The table below gives the minimum optical phonon frequency, volume per atom and maximum zone-centre phonon frequency without LO shift of 11 crystals of space group Immm, as calculated with r2SCAN in the unnamed code.

\begin{tabular}{lrrr}
\hline
crystal & min. optical phonon at Γ (cm⁻¹) & volume per atom (Å³) & max. phonon at Γ, no LO shift (cm⁻¹) \\
\hline
KIn2Cl3 & -80 & 32.120 & 143 \\
KNa2Cl3 & 72 & 25.223 & 222 \\
Au2Pt & 79 & 16.703 & 136 \\
SrCa2O3 & -191 & 15.806 & 539 \\
VPt2 & 107 & 14.404 & 230 \\
TiSi2 & 218 & 13.928 & 325 \\
NbCu2 & 124 & 13.697 & 229 \\
TaCu2 & 115 & 13.677 & 215 \\
Na2PtO2 & 138 & 13.524 & 558 \\
SrMg2O3 & 113 & 12.206 & 564 \\
Sc2InN3 & 141 & 11.803 & 560 \\
\hline
\end{tabular}

As a rule, the volume per atom and the minimum optical phonon frequency move in opposite directions in this table, although individual crystals may depart from this. An exception is found in TiSi2 and SrMg2O3. The volume per atom of TiSi2 is larger (13.928 Å³ against 12.206 Å³), but its minimum optical phonon frequency, at 218 cm⁻¹, is higher than that of SrMg2O3, at 113 cm⁻¹. The largest volume per atom in the table belongs to KIn2Cl3 (32.120 Å³). The smallest is that of Sc2InN3 (11.803 Å³).

By convention, an imaginary phonon frequency is reported in the table as a negative value. A structure that shows one is not stable in this form.